For 9 crystals that contain vanadium, the table gives the maximum zone-centre phonon frequency without LO shift, Fermi velocity, minimum optical phonon frequency and volume per atom as PBEsol calculations in the unnamed plane-wave code yield them.

| crystal | structure | max. phonon at Γ, no LO shift (cm⁻¹) | mean Fermi velocity (×10⁵ m/s) | min. optical phonon at Γ (cm⁻¹) | volume per atom (Å³) |
|---|---|---|---|---|---|
| VSnO2 | R-3m | 483.56 | 2.064 | 56.36 | 13.3 |
| HfVGe2 | P4/mmm | 281.28 | 2.517 | 63.10 | 17.5 |
| VPt | Pmma | 264.72 | 3.193 | 94.86 | 13.8 |
| TiVSi2 | P4/mmm | 442.94 | 2.819 | 101.83 | 15.0 |
| VCrCN | P4/mmm | 572.03 | 2.913 | 118.50 | 8.4 |
| V2GeC | R3m | 691.11 | 3.167 | 146.82 | 11.5 |
| NbV3 | P4/mmm | 268.84 | 3.480 | 156.08 | 14.2 |
| NbVC | P3m1 | 653.65 | 2.362 | 183.17 | 12.3 |
| V2W | I4/mmm | 282.16 | 4.313 | 210.47 | 13.8 |

HfVGe2 has the largest volume per atom in the table, 17.5 Å³, and VCrCN the smallest, 8.4 Å³. A higher maximum zone-centre phonon frequency without LO shift usually goes with a smaller volume per atom, although the trend is not strict.

Compare TiVSi2 with VPt: the maximum zone-centre phonon frequency without LO shift of TiVSi2, 442.94 cm⁻¹, exceeds that of VPt, 264.72 cm⁻¹, yet the volume per atom of TiVSi2, 15.0 Å³, is larger than the 13.8 Å³ of VPt. For HfVGe2 the maximum zone-centre phonon frequency without LO shift is 281.28 cm⁻¹ and for V2W it is 282.16 cm⁻¹, almost the same, but the volume per atom reaches 17.5 Å³ and 13.8 Å³ respectively.